## Computed values of band gap and density for crystals that contain oxygen

For this report, the band gap and density of 11 crystals that contain oxygen were calculated with r2SCAN using the unnamed code, and the results are collected in the following table.

```
crystal             band gap (eV)  density (g/cm³)
CaZnC2O6 (R-3)               4.80             3.50
AlGaO3 (C2/m)                4.22             4.80
ScSbO3 (R3m)                 3.93             4.82
HfSiGe4Sn2O16 (P1)           3.74             4.22
BaSrZrTiO6 (Pmm2)            2.80             5.60
V2O5 (P2_1/c)                1.95             3.10
Sn3O4 (P4_2/mbc)             1.85             5.95
AgNbO3 (C2/m)                1.81             5.15
SrPb3O4 (Pm-3m)              0.00             9.14
Sr2NbSnO6 (P4/mmm)           0.00             6.00
La3Ta2N3O4 (I-4m2)           0.00             8.66
```

The two ends of the range of density are SrPb3O4, with the highest density of 9.14 g/cm³, and V2O5, with the lowest density of 3.10 g/cm³. In most cases, the crystals with a higher density are the ones whose band gap is smaller, so the two properties tend to change in opposite directions. AlGaO3 does not follow this trend, however: its density is higher than that of V2O5 (4.80 g/cm³ against 3.10 g/cm³), yet its band gap, 4.22 eV, is larger than the 1.95 eV of V2O5.